All values in the table were calculated with PBE using VASP. They cover the defect formation energy, maximum atomic spin moment and outward shift of the neighbours of 11 point defects in crystals that contain aluminium.

```
crystal    crystal structure                                                                 defect  defect formation energy (eV)  max. spin moment of an atom (μB)  mean outward shift of neighbours (Å)
Al2Ga2BP5                R3m                     P vacancy (next to 3 B and 1 Ga), cell of 29 atoms                           2.4                             0.127                                  0.43
Sc2AlBiO6                 R3                                           Bi vacancy, cell of 39 atoms                           3.4                             0.144                                  0.02
AlAs                   I-4m2  As vacancy, +1.5% biaxial strain in the (001) plane, cell of 31 atoms                           4.2                             0.038                                 -0.21
GaAlN2                    Cm                              N vacancy (site 5 of 6), cell of 35 atoms                           4.7                             0.172                                 -0.04
AlIn5N6                 P3m1                             In vacancy (site 2 of 5), cell of 35 atoms                           6.0                             0.500                                  0.21
Al2GaN3                   Cm                             Ga vacancy (site 1 of 2), cell of 35 atoms                           7.1                             0.436                                  0.16
AlInO3              P6_3/mmc                                           In vacancy, cell of 29 atoms                           8.2                             0.278                                  0.23
MgAl2O4               spinel                                           Mg vacancy, cell of 27 atoms                           8.5                             0.381                                  0.11
Al2GaInN4                I-4                             Al vacancy (site 1 of 2), cell of 31 atoms                           8.9                             0.450                                  0.24
AlGa2InO6                 Cm                             Ga vacancy (site 2 of 2), cell of 29 atoms                           8.9                             0.635                                  0.07
ScAlN2                  P3m1                                           Sc vacancy, cell of 35 atoms                           9.6                             0.446                                  0.04
```

Of all entries, the maximum atomic spin moment is largest for the Ga vacancy in AlGa2InO6, at 0.635 μB, and smallest for the As vacancy in AlAs, at 0.038 μB. Crystals with a higher defect formation energy tend to have a larger maximum atomic spin moment as well. Compare the Mg vacancy in MgAl2O4 and the In vacancy in AlIn5N6: defect formation energy 8.5 eV and 6.0 eV, maximum atomic spin moment 0.381 μB and 0.500 μB. Despite the higher defect formation energy, the Mg vacancy in MgAl2O4 has the smaller maximum atomic spin moment. Crystals that contain indium, 4 in total, average 0.466 μB in maximum atomic spin moment. The remaining crystals average 0.249 μB. The defects are neutral, and their energies are for atoms exchanged with the pure elements.